# Crystals that contain phosphorus: computed band gap on the k-point mesh and maximum atomic spin moment

We look at 8 crystals that contain phosphorus in this table. The band gap on the k-point mesh and maximum atomic spin moment were calculated with PBE+U, using VASP. Gaps under 0.1 eV are given as zero. Unlike the other columns, the mean atomic mass depends only on the formula. Calculations like these do not tell us whether all of these crystals can be made. Some exist only on paper.

| crystal | mean atomic mass (u) | gap on the k-point mesh (eV) | max. spin moment of an atom (μB) |
|---|---|---|---|
| GdPt2P2 (P4/nmm) | 121.87 | 0.0 | 6.9 |
| SrEu2Co6P6 (Immm) | 62.07 | 0.0 | 6.7 |
| CsNi2P6O18 (C2/m) | 26.82 | 0.0 | 1.7 |
| NaEu2AlP3 (C2/m) | 63.83 | 0.1 | 6.7 |
| MnCuP2O7 (P2_1) | 26.58 | 0.3 | 4.6 |
| Ca2MnP2O9 (C2/c) | 24.36 | 0.5 | 3.1 |
| V2CdP4O14 (P-1) | 26.77 | 2.0 | 1.9 |
| Mn2SbPO6 (Cmcm) | 35.86 | 2.7 | 4.6 |

Crystals with a larger maximum atomic spin moment tend to have a higher mean atomic mass as well. MnCuP2O7 and CsNi2P6O18 break the pattern. MnCuP2O7 has the larger maximum atomic spin moment, at 4.6 μB against 1.7 μB. Its mean atomic mass, 26.58 u, is lower than the 26.82 u of CsNi2P6O18. GdPt2P2 has the largest maximum atomic spin moment in the table, at 6.9 μB. CsNi2P6O18 has the smallest maximum atomic spin moment, at 1.7 μB. The 5 crystals that contain oxygen have a mean maximum atomic spin moment of 3.2 μB. For the others the mean is 6.8 μB.